**Calculated density, volume per atom and formation energy for crystals of space group I-4m2**

The density, volume per atom and formation energy below were calculated for 9 crystals of space group I-4m2 with PBEsol, using GPAW.

<table>
<tr><th>crystal</th><th>density (g/cm³)</th><th>volume per atom (Å³)</th><th>formation energy (eV/atom)</th></tr>
<tr><td>Ge5Sn</td><td>5.4</td><td>24.781</td><td>0.030</td></tr>
<tr><td>GaInGeSe4</td><td>6.0</td><td>22.827</td><td>-0.299</td></tr>
<tr><td>SrZnCuGe2</td><td>6.4</td><td>18.800</td><td>-0.412</td></tr>
<tr><td>CaMnFeP2</td><td>5.0</td><td>14.221</td><td>-0.879</td></tr>
<tr><td>Si3GeC2</td><td>3.8</td><td>13.200</td><td>0.170</td></tr>
<tr><td>NbRuO4</td><td>6.1</td><td>11.683</td><td>-1.811</td></tr>
<tr><td>Cu4SiGeO8</td><td>5.3</td><td>10.726</td><td>-1.160</td></tr>
<tr><td>TaNb2VC4</td><td>9.2</td><td>10.525</td><td>-0.579</td></tr>
<tr><td>TaNbB2O8</td><td>6.6</td><td>8.831</td><td>-2.736</td></tr>
</table>

The volume per atom ranges from 8.831 Å³ for TaNbB2O8 to 24.781 Å³ for Ge5Sn. Formation energy and volume per atom mostly rise together: a higher formation energy usually means a larger volume per atom. One exception is Si3GeC2 compared with GaInGeSe4: a higher formation energy (0.170 eV/atom against -0.299 eV/atom), but a smaller volume per atom (13.200 Å³ against 22.827 Å³). Averaged over the 3 crystals that contain niobium, the volume per atom is 10.346 Å³. For the others it is 17.426 Å³.

These calculations say nothing about whether each crystal can be made, and some of them have only been proposed on paper.